Copper interstitials in crystals that contain tin, calculated defect formation energy and maximum shift of a host atom

Values of defect formation energy and maximum shift of a host atom for 8 copper interstitials in crystals that contain tin are given below. They were calculated with GPAW 26.7.0 at the PBE level.

| crystal | crystal structure | defect | defect formation energy (eV) | max. shift of a host atom (Å) |
|---|---|---|---|---|
| SnC | P6_3mc | Cu interstitial, cell of 33 atoms | 3.6 | 0.1 |
| SnTe | rock salt | Cu interstitial, cell of 33 atoms | 1.1 | 0.2 |
| GeSn3C2 | P3m1 | Cu interstitial, cell of 25 atoms | 1.1 | 0.8 |
| SiGe4Sn3 | P-43m | Cu interstitial, cell of 33 atoms | 1.5 | 0.1 |
| Si4SnC5 | P3m1 | Cu interstitial, cell of 31 atoms | 4.9 | 0.1 |
| Si3Ge3SnC | R3m | Cu interstitial, cell of 33 atoms | 0.3 | 2.1 |
| Si6SnC | P-42m | Cu interstitial, cell of 33 atoms | 0.2 | 2.1 |
| Ca2SnPCl3 | P4/mmm | Cu interstitial, cell of 29 atoms | 3.0 | 0.4 |

The Cu interstitial in Si4SnC5 and the Cu interstitial in Si6SnC mark the two ends of the defect formation energy range. The value is 4.9 eV for the Cu interstitial in Si4SnC5 and 0.2 eV for the Cu interstitial in Si6SnC. In most cases, the crystal with the higher defect formation energy has the smaller maximum shift of a host atom. Compare the Cu interstitial in Ca2SnPCl3 with the Cu interstitial in SnTe. The defect formation energy is 3.0 eV for the Cu interstitial in Ca2SnPCl3 and 1.1 eV for the Cu interstitial in SnTe. The maximum shift of a host atom is 0.4 Å for the Cu interstitial in Ca2SnPCl3 and 0.2 Å for the Cu interstitial in SnTe, so the Cu interstitial in Ca2SnPCl3 has the larger maximum shift of a host atom despite its higher defect formation energy. Mean defect formation energy: 1.0 eV for the 3 crystals that contain germanium, 2.6 eV for the rest. All defects are neutral, and their energies refer to atoms exchanged with the pure elements.